**Lattice parameter a and band gap for crystals of space group P6_3mc that contain tellurium**

Calculated values of lattice parameter a and band gap for 7 crystals of space group P6_3mc that contain tellurium follow. Method: r2SCAN+rVV10. Program: unnamed code.

```
crystal	a (Å)	band gap (eV)
ZnPbTe2	4.320	0.70
GaInTe2	4.180	0.49
GaTe	4.071	0.57
Ga2TeSe	3.921	0.89
MoTe2	3.547	0.96
MoTeSe	3.422	0.81
WTeSe	3.416	0.94
```

Of these crystals, ZnPbTe2 has the largest lattice parameter a, at 4.320 Å, and WTeSe the smallest lattice parameter a, at 3.416 Å. Where the band gap is larger, the lattice parameter a is mostly smaller. The tendency fails for ZnPbTe2 compared with GaInTe2: band gap 0.70 eV against 0.49 eV, yet lattice parameter a 4.320 Å against 4.180 Å, so its lattice parameter a is larger despite its larger band gap. The lattice parameter a averages 3.586 Å among the 3 crystals that contain selenium and 4.029 Å among the others.